# Calculated maximum zone-centre phonon frequency without LO shift and band gap of crystals of three elements

We calculated the maximum zone-centre phonon frequency without LO shift and band gap of 8 crystals of three elements. The calculations used WC and were run in SIESTA. With WC, calculated band gaps usually come out smaller than measured ones.

| crystal | max. phonon at Γ, no LO shift (cm⁻¹) | band gap (eV) |
|---|---|---|
| BaGeF6 (R-3m) | 582.17 | 5.35 |
| Li2AgF3 (P6_3/mcm) | 534.39 | 1.63 |
| B2SbAs (P-4m2) | 673.60 | 0.88 |
| Bi2SeO2 (I4/mmm) | 443.77 | 0.36 |
| HfRuTe (half-Heusler) | 207.80 | 0.27 |
| Li2CrSe2 (P-4m2) | 412.27 | 0.00 |
| V2RuMo (Heusler) | 254.90 | 0.00 |
| YZn3C2 (P6/mmm) | 403.84 | 0.00 |

In general, a higher maximum zone-centre phonon frequency without LO shift goes with a larger band gap. Li2CrSe2 and HfRuTe go against this. Li2CrSe2 has a higher maximum zone-centre phonon frequency without LO shift (412.27 cm⁻¹ against 207.80 cm⁻¹), yet its band gap is smaller (0.00 eV against 0.27 eV).